Crystals of the NiAs type: computed maximum atomic spin moment, Fermi velocity and degree of spin polarisation near the Fermi level

Below are the maximum atomic spin moment, Fermi velocity and degree of spin polarisation near the Fermi level of 8 crystals of the NiAs type. These were computed, not measured. We used LAK as run in VASP 6.6.1. A prior relaxation with PBE supplied the crystal structures.

<table>
<tr><th>crystal</th><th>max. spin moment of an atom (μB)</th><th>mean Fermi velocity (×10⁵ m/s)</th><th>degree of spin polarisation (%)</th></tr>
<tr><td>DyBi</td><td>4.637</td><td>1.115</td><td>72.95</td></tr>
<tr><td>CrSe</td><td>3.789</td><td>3.326</td><td>95.82</td></tr>
<tr><td>AlCo</td><td>1.146</td><td>4.288</td><td>54.83</td></tr>
<tr><td>CoIr</td><td>2.204</td><td>4.421</td><td>56.76</td></tr>
<tr><td>MnP</td><td>2.971</td><td>4.527</td><td>38.21</td></tr>
<tr><td>MnAs</td><td>3.641</td><td>5.707</td><td>7.22</td></tr>
<tr><td>CoCu</td><td>1.996</td><td>5.872</td><td>36.44</td></tr>
<tr><td>MnBi</td><td>3.981</td><td>6.349</td><td>1.73</td></tr>
</table>

We saw a tendency in the table. Where the degree of spin polarisation near the Fermi level was higher, the Fermi velocity was mostly lower. The tendency failed for CrSe and DyBi. CrSe had a higher degree of spin polarisation near the Fermi level (95.82 % against 72.95 %). But its Fermi velocity of 3.326 ×10⁵ m/s was higher than the 1.115 ×10⁵ m/s of DyBi. Among the crystals that contain manganese, 3 in all, the degree of spin polarisation near the Fermi level averaged 15.72 %. The remaining crystals averaged 63.36 %.